Computed minimum direct gap and mean nearest-neighbour distance of crystals of space group Pnma

The minimum direct gap and mean nearest-neighbour distance of 10 crystals of space group Pnma, calculated at the r2SCAN level with VASP, are listed in the table.

```
crystal  minimum direct gap (eV)  mean nearest-neighbour distance (Å)
Ca2Ge                        0.6                                 3.03
Ba2CdO3                      2.6                                 2.42
PbHBrO                       3.6                                 1.79
NbTlS3                       0.7                                 2.51
CaGeO3                       2.8                                 1.99
HfO2                         3.9                                 2.13
MgSnO3                       3.0                                 2.03
CaCO3                        5.4                                 1.50
Sr2Ge                        0.7                                 3.21
ZnSnO3                       2.0                                 2.02
```

As a general tendency, crystals whose mean nearest-neighbour distance is larger have a smaller minimum direct gap. One counterexample is found in HfO2, whose mean nearest-neighbour distance is larger than that of CaGeO3 (2.13 Å against 1.99 Å) while its minimum direct gap is larger (3.9 eV against 2.8 eV). With 3.21 Å, the mean nearest-neighbour distance of Sr2Ge is the largest in the set. The smallest mean nearest-neighbour distance, 1.50 Å, is calculated for CaCO3.